Here are 17 crystals of space group C2/m that contain copper. For each one the table gives the band gap and volume per atom. These are calculated values, from r2SCAN runs in the unnamed plane-wave code.

<table>
<tr><th>crystal</th><th>band gap (eV)</th><th>volume per atom (Å³)</th></tr>
<tr><td>ScGa2Cu3O6</td><td>1.8</td><td>11.5</td></tr>
<tr><td>YIn2Cu3O6</td><td>1.4</td><td>14.2</td></tr>
<tr><td>Rb2CuAuO2</td><td>1.3</td><td>25.5</td></tr>
<tr><td>LiCu7O4</td><td>1.1</td><td>12.6</td></tr>
<tr><td>GaIn2Cu3O6</td><td>0.8</td><td>12.7</td></tr>
<tr><td>HfCu2Se3</td><td>0.7</td><td>20.9</td></tr>
<tr><td>NiCu5</td><td>0.0</td><td>11.2</td></tr>
<tr><td>Al5Cu3Ru2</td><td>0.0</td><td>13.1</td></tr>
<tr><td>Al2Cu2Pt</td><td>0.0</td><td>13.3</td></tr>
<tr><td>Al3Cu</td><td>0.0</td><td>14.7</td></tr>
<tr><td>Cu3Au5Sn8</td><td>0.0</td><td>21.3</td></tr>
<tr><td>TaCu5</td><td>0.0</td><td>12.7</td></tr>
<tr><td>Cu5Ir</td><td>0.0</td><td>12.1</td></tr>
<tr><td>Al2NiCu3O6</td><td>0.0</td><td>10.1</td></tr>
<tr><td>Al2CuRh</td><td>0.0</td><td>13.6</td></tr>
<tr><td>Ba2SrCaCu4Bi4</td><td>0.0</td><td>28.5</td></tr>
<tr><td>In2NiCu</td><td>0.0</td><td>17.6</td></tr>
</table>

The volume per atom ranges from 10.1 Å³ for Al2NiCu3O6 to 28.5 Å³ for Ba2SrCaCu4Bi4. Knowing the band gap of a crystal here does not help to guess its volume per atom.